**Crystals that contain gallium: calculated band gaps**

The table below lists the band gaps of 12 crystals that contain gallium, calculated with LDA in VASP. Mean atomic masses were not computed in this study but derived from the formulas.

| crystal | structure | band gap (eV) | mean atomic mass (u) |
|---|---|---|---|
| ScGa | Cmcm | 0.00 | 57.3 |
| NaGa4 | I4/mmm | 0.00 | 60.4 |
| GaP | rock salt | 0.00 | 50.3 |
| Nb4GaSe8 | F-43m | 0.00 | 82.5 |
| Ga3Sb | I4/mmm | 0.00 | 82.7 |
| GaGeTe | R-3m | 0.02 | 90.0 |
| GaIn2SbAs2 | P1 | 0.05 | 95.2 |
| GaSb | Imm2 | 0.07 | 95.7 |
| GaCuSe2 | I-42d | 0.22 | 72.8 |
| GaAs | wurtzite | 0.55 | 72.3 |
| GaSe | P6_3/mmc | 0.86 | 74.3 |
| GaInP2 | Cm | 1.05 | 61.6 |

NaGa4 and GaInP2 have nearly the same mean atomic mass (60.4 u and 61.6 u), but their band gap differs clearly: 0.00 eV against 1.05 eV. Knowing the mean atomic mass of a crystal in this set tells us little about its band gap.